## Results on mean nearest-neighbour distance, lattice parameter c and density for crystals of space group P-62m that contain phosphorus

This report covers 6 crystals of space group P-62m that contain phosphorus. Their mean nearest-neighbour distance, lattice parameter c and density were obtained from PBE calculations carried out in CP2K and are given in the following table.

| crystal | mean nearest-neighbour distance (Å) | c (Å) | density (g/cm³) |
|---|---|---|---|
| SrLiP | 2.91 | 4.34 | 3.05 |
| CaLiP | 2.77 | 4.15 | 2.20 |
| PdPtP | 2.40 | 3.87 | 12.15 |
| NiPdP | 2.35 | 3.67 | 8.44 |
| TaGaP | 2.61 | 3.41 | 9.78 |
| Re3P2S3 | 2.36 | 2.89 | 9.85 |

In general, the larger the lattice parameter c, the larger the mean nearest-neighbour distance, with some exceptions. The comparison of PdPtP with TaGaP runs against this tendency. Although the lattice parameter c of PdPtP is larger, at 3.87 Å compared with 3.41 Å, its mean nearest-neighbour distance of 2.40 Å is smaller than the 2.61 Å of TaGaP. The largest mean nearest-neighbour distance in the table belongs to SrLiP (2.91 Å), the smallest to NiPdP (2.35 Å).